The table below lists the formation energy and density of states near the Fermi level of 8 crystals of space group Pmm2 that contain germanium, calculated with PBEsol in VASP 6.6.1. The mean atomic mass is not a product of the calculations. It is fixed by the chemical formula.

| crystal | formation energy (eV/atom) | mean atomic mass (u) | DOS within 0.2 eV of the Fermi level (states/eV per atom) |
|---|---|---|---|
| ZrHfSiGe | -0.5947 | 92.61 | 0.394 |
| ZrSi3Ge2C2 | 0.1378 | 43.10 | 0.352 |
| ZrNbSiGe | -0.4878 | 71.21 | 0.495 |
| LaPt2SiGe | -1.0788 | 125.96 | 0.532 |
| Nb2W2Si3Ge | -0.2250 | 88.80 | 0.530 |
| Si2GeC | 0.3667 | 35.20 | 0.153 |
| SiGeSn2 | 0.1089 | 84.53 | 0.068 |
| Cu3Ag3GeSn | 0.0559 | 88.20 | 0.257 |

LaPt2SiGe shows the highest density of states near the Fermi level, 0.532 states/eV per atom, whereas SiGeSn2 shows the lowest, 0.068 states/eV per atom. There is a general tendency for the density of states near the Fermi level to be lower in crystals whose formation energy is higher. Nb2W2Si3Ge and ZrHfSiGe run against this tendency. Nb2W2Si3Ge has the higher formation energy of the two (-0.2250 eV/atom against -0.5947 eV/atom), yet its density of states near the Fermi level is higher (0.530 states/eV per atom against 0.394 states/eV per atom).